## Crystals that contain gallium compared by minimum direct gap and effective hole mass

The table below lists the calculated minimum direct gap and effective hole mass of 11 crystals that contain gallium. All values were obtained with PBE in Quantum ESPRESSO.

| crystal | minimum direct gap (eV) | hole mass (mₑ) |
|---|---|---|
| AlGaBi2O6 (R-3) | 2.679 | 1.082 |
| Sc5GaN6 (Cm) | 1.566 | 0.387 |
| AlGa4As5 (R3m) | 0.356 | 0.066 |
| Y2GaN3 (P3m1) | 0.939 | 2.367 |
| YSc2GaN4 (P4mm) | 0.502 | 0.370 |
| AlGa5As2P4 (P3m1) | 0.806 | 0.176 |
| Ga5As2P3 (R3m) | 0.790 | 0.147 |
| CaYGaO4 (I4mm) | 4.274 | 1.461 |
| Sc5GaN6 (P-62m) | 0.851 | 0.385 |
| Sc4AlGaN6 (C2) | 1.524 | 0.477 |
| Al3Ga3WO12 (R3) | 3.126 | 2.247 |

Read row by row, the table suggests that the minimum direct gap mostly follows the effective hole mass upward. The tendency does not hold everywhere. For Y2GaN3, the effective hole mass is 2.367 mₑ, above the 1.082 mₑ of AlGaBi2O6, but the minimum direct gap of Y2GaN3, 0.939 eV, is smaller than that of AlGaBi2O6, 2.679 eV.